Crystals that contain selenium, calculated maximum zone-centre phonon frequency without LO shift and longitudinal speed of sound

Entries: 8 crystals that contain selenium. For each, maximum zone-centre phonon frequency without LO shift and longitudinal speed of sound as calculated with LDA (VASP).

| crystal | structure | max. phonon at Γ, no LO shift (cm⁻¹) | longitudinal speed of sound (km/s) |
|---|---|---|---|
| ZnAl2Se2S2 | Cmm2 | 443.60 | 5.056 |
| LiAlSe2 | R-3m | 410.90 | 5.031 |
| Mg5SeS4 | I4/mmm | 354.08 | 7.029 |
| YInAg2Se4 | I-4 | 224.06 | 3.485 |
| NaYSe2 | R-3m | 221.48 | 4.245 |
| ZnSe | zinc blende | 216.78 | 4.546 |
| Pb2SeS | R-3m | 196.51 | 3.615 |
| Sb4Te5Se | C2/m | 172.84 | 3.450 |

Where the maximum zone-centre phonon frequency without LO shift is higher, the longitudinal speed of sound is mostly higher too. Exception: YInAg2Se4 has the higher maximum zone-centre phonon frequency without LO shift (224.06 cm⁻¹ vs 216.78 cm⁻¹ for ZnSe), but its longitudinal speed of sound is lower (3.485 km/s vs 4.546 km/s).